Calculated band gaps for crystals of space group I-42m

This table holds calculated values of band gaps for 8 crystals of space group I-42m. The calculations used r2SCAN and were run in VASP. All crystals entered the calculations in structures previously relaxed with PBE. The mean atomic mass listed here is derived from the formula rather than calculated.

| crystal | band gap (eV) | mean atomic mass (u) |
|---|---|---|
| HfAu4S4 | 0.0 | 121.62 |
| MnCu2SnO4 | 0.0 | 45.59 |
| Cu2GeO4 | 0.0 | 37.67 |
| BaSn2PbO6 | 1.7 | 67.79 |
| NaScSn2O6 | 2.2 | 40.14 |
| La2CrO6 | 2.5 | 47.31 |
| La2MoO6 | 3.9 | 52.20 |
| La2WO6 | 4.4 | 61.96 |

Along La2CrO6 2.5 eV, La2MoO6 3.9 eV, La2WO6 4.4 eV, where a single element moves down its group, the band gap rises steadily. Across the table, the band gap and the mean atomic mass vary without a clear connection. Crystals that contain lanthanum (3 in the table) reach a mean band gap of 3.6 eV, compared with 0.8 eV for the rest.